Survey of crystals of space group Cmm2 with respect to lattice parameter c and band gap

The following table contains 8 crystals of space group Cmm2. For each, the lattice parameter c and band gap were computed with AM05 in SIESTA.

| crystal | c (Å) | band gap (eV) |
|---|---|---|
| Mg3CdSe2S2 | 5.862 | 2.3 |
| HfSi2GeO8 | 5.826 | 2.3 |
| ZrSi2GeO8 | 5.857 | 2.1 |
| Si2GeSnO8 | 5.826 | 1.9 |
| Mg3HgSe2S2 | 5.860 | 1.7 |
| SiGeSn2O8 | 6.090 | 0.9 |
| HfTiV2O8 | 5.961 | 0.0 |
| HfTiV2Se8 | 7.036 | 0.0 |

A larger band gap mostly goes together with a smaller lattice parameter c in this table. Not every pair follows the trend, however. Mg3CdSe2S2 has a larger band gap than Si2GeSnO8, with 2.3 eV compared with 1.9 eV, but its lattice parameter c of 5.862 Å is larger than the 5.826 Å of Si2GeSnO8. The mean band gap is 0.8 eV for the 3 crystals that contain hafnium and 1.8 eV for all other crystals in the table.